We calculated the defect formation energy and density of states near the Fermi level of 7 aluminium vacancies. The method was PBE, and the runs were done in GPAW 26.7.0.

```
crystal   crystal structure                                                                                       defect  defect formation energy (eV)  DOS within 0.4 eV of the Fermi level (states/eV per atom)
AlCuPt2                Pmmm                          Al vacancy, +1% biaxial strain in the (100) plane, cell of 31 atoms                          3.00                                                       0.32
Hf2Al3Cu               R-3m                                                                 Al vacancy, cell of 23 atoms                          2.59                                                       0.80
HfAl                 P4/mmm                                                                 Al vacancy, cell of 31 atoms                          2.49                                                       0.75
TaNbAl6              P4/mmm                                         Al vacancy (next to 8 Al and 4 Nb), cell of 31 atoms                          2.10                                                       0.30
Al10WMo                P312                                                   Al vacancy (site 3 of 5), cell of 35 atoms                          1.94                                                       0.29
TiAl3Ni2              P-3m1                                         Al vacancy (next to 6 Al and 6 Ni), cell of 23 atoms                          1.87                                                       0.77
Al5Co                  P2/m  Al vacancy (next to 8 Al and 4 Co), +2% biaxial strain in the (001) plane, cell of 23 atoms                          0.47                                                       0.47
```

Put the density of states near the Fermi level next to the defect formation energy. No clear pattern shows up in this set. In the table, the Al vacancy in Hf2Al3Cu has the highest density of states near the Fermi level. That value is 0.80 states/eV per atom. At the other end sits the Al vacancy in Al10WMo, with 0.29 states/eV per atom.

Each defect is neutral. The energy is for atoms swapped with the pure elements.